**Band gap and mean nearest-neighbour distance for a set of sheets that contain chlorine**

Below are band gap and mean nearest-neighbour distance of 6 sheets that contain chlorine. They come from PBEsol calculations run in ABINIT.

```
crystal	band gap (eV)	mean nearest-neighbour distance (Å)
GeCl2	2.510	2.667
InCl	2.620	2.808
PbCl2	2.947	2.895
CdCl2	3.996	2.627
ZnCl2	4.649	2.446
MgCl2	6.029	2.500
```

Of all entries, MgCl2 has the largest band gap (6.029 eV). GeCl2 has the smallest (2.510 eV). Crystals with a larger band gap mostly have a smaller mean nearest-neighbour distance. PbCl2 and GeCl2 go against the tendency. The band gap is larger for PbCl2, at 2.947 eV against 2.510 eV. Its mean nearest-neighbour distance is still larger, at 2.895 Å against 2.667 Å.